### A computational survey of mean nearest-neighbour distance and density in crystals of space group R3m

The mean nearest-neighbour distance and density of 8 crystals of space group R3m were determined by PET-OMat-S+D3(BJ) calculations in UPET and are presented below. Unlike the other columns, the mean atomic mass is determined by the formula alone and not by the calculations.

```
crystal      mean atomic mass (u)  mean nearest-neighbour distance (Å)  density (g/cm³)
PbTiO3                       60.6                                2.005            8.018
InSbTeSe2                   104.4                                2.856            6.317
InBi3S6                      93.4                                2.724            6.289
CdSnTe2                     121.6                                2.843            5.801
Sc4Al2InN7                   31.9                                2.174            5.010
Al3In2As5                    68.5                                2.487            4.561
LiScTe2                      76.8                                2.707            4.002
Li2Sc2Te3Se                  70.7                                2.656            3.951
```

No consistent trend connects the density with the mean atomic mass in the present data. The highest density in the table, 8.018 g/cm³, belongs to PbTiO3, and the lowest, 3.951 g/cm³, to Li2Sc2Te3Se. The mean density is 4.321 g/cm³ for the 3 crystals that contain scandium and 6.197 g/cm³ for all others.